## Table of density and effective electron mass for crystals of space group Cm

The following density and effective electron mass of 14 crystals of space group Cm were calculated with VASP 6.6.1 at the PBE+D3(BJ) level. The mean atomic mass needs no calculation of the crystal and is derived from the formula alone.

```
crystal        density (g/cm³)  mean atomic mass (u)  electron mass (mₑ)
Cd2SbPS6                 4.159                  57.0                 0.2
As2SeS2                  4.562                  58.6                 0.3
Sn5Se3S7                 4.971                  70.3                 0.3
Ga8TeSe6S                5.004                  74.5                 0.1
MgHgBr2Cl2               4.790                  75.9                 0.4
Pt2Sn2SeS7               6.123                  77.6                 0.5
WMoSe2S2                 7.467                  83.6                 0.6
In3Se2S                  5.225                  89.1                 0.1
In4TeSeS2                5.128                  91.2                 0.1
GaIn3Se4                 5.394                  91.3                 0.1
GaIn5Se6                 5.429                  93.1                 0.1
Bi2Sb2TeSe2S3            6.598                 104.3                 0.2
In6Te4SeS                6.261                 109.2                 0.1
In6Te5S                  6.349                 113.2                 0.1
```

WMoSe2S2 has the highest density in the table (7.467 g/cm³), and Cd2SbPS6 has the lowest density (4.159 g/cm³). Crystals with a higher density mostly have a higher mean atomic mass as well, though not without exception.

Compare WMoSe2S2 with GaIn5Se6: the density is 7.467 g/cm³ against 5.429 g/cm³, while the mean atomic mass is 83.6 u against 93.1 u, so the mean atomic mass of WMoSe2S2 is lower despite its higher density. Density equals mean atomic mass over volume per atom. The atoms of GaIn5Se6 are heavier than those of WMoSe2S2, but they occupy more room (28.49 Å³ against 18.60 Å³), so GaIn5Se6 is the less dense crystal.